**Lattice parameter c and band gap of crystals of space group I-42d that contain selenium**

What follows are calculated lattice parameter c and band gap for 7 crystals of space group I-42d that contain selenium. I did the calculations in CP2K at the PBE+D3 level.

```
crystal  c (Å)  band gap (eV)
LiInSe2  11.82            1.6
MgCdSe2  12.11            1.5
KInSe2    8.84            1.2
SnSe2    10.92            1.1
GaAgSe2  11.09            0.3
InCuSe2  11.71            0.0
InAgSe2  11.97            0.0
```

Of all the crystals here, MgCdSe2 has the largest lattice parameter c, 12.11 Å, and KInSe2 the smallest lattice parameter c, 8.84 Å. There is no pattern I can make out linking lattice parameter c to band gap for these crystals. The band gap of LiInSe2 is 1.6 eV and that of InCuSe2 is 0.0 eV, even though their lattice parameters c are nearly equal (11.82 Å and 11.71 Å).